Crystals that contain oxygen: calculated formation energy and maximum atomic spin moment

Using VASP, we computed the formation energy and maximum atomic spin moment of 15 crystals that contain oxygen at the PBE+U level. The results are listed in the table.

<table>
<tr><th>crystal</th><th>formation energy (eV/atom)</th><th>max. spin moment of an atom (μB)</th></tr>
<tr><td>K2MnC2O6 (Fdd2)</td><td>−2.086</td><td>4.6</td></tr>
<tr><td>Mn2In3TlO8 (R3m)</td><td>−1.834</td><td>4.6</td></tr>
<tr><td>Lu2MnO4 (P4/ncc)</td><td>−3.314</td><td>4.5</td></tr>
<tr><td>KFeS2O8 (C2/m)</td><td>−2.001</td><td>4.4</td></tr>
<tr><td>LuScFe2O6 (P1)</td><td>−2.874</td><td>4.3</td></tr>
<tr><td>MnCr3Co2O8 (R-3m)</td><td>−2.041</td><td>4.1</td></tr>
<tr><td>KMn7O12 (Im-3)</td><td>−1.939</td><td>4.0</td></tr>
<tr><td>FeCuSe2O8 (C2/m)</td><td>−1.164</td><td>3.8</td></tr>
<tr><td>MnNi3GeO7 (P6_3)</td><td>−1.606</td><td>3.1</td></tr>
<tr><td>TaCrO4 (I4_1md)</td><td>−2.951</td><td>2.9</td></tr>
<tr><td>Zn4Co6O13 (Fmm2)</td><td>−1.331</td><td>2.9</td></tr>
<tr><td>Na7Ni5AgO10 (Cm)</td><td>−1.235</td><td>1.7</td></tr>
<tr><td>SrNi2PbO6 (Amm2)</td><td>−1.423</td><td>1.4</td></tr>
<tr><td>NaV2SbO6 (P4mm)</td><td>−2.267</td><td>1.1</td></tr>
<tr><td>NaLiV2O6 (C2/c)</td><td>−2.415</td><td>0.0</td></tr>
</table>

The highest formation energy in the table belongs to FeCuSe2O8 (−1.164 eV/atom) and the lowest formation energy to Lu2MnO4 (−3.314 eV/atom). No systematic correlation between the maximum atomic spin moment and the formation energy is apparent in these data. The 3 crystals that contain nickel have a mean formation energy of −1.421 eV/atom, compared with −2.185 eV/atom for the remaining crystals.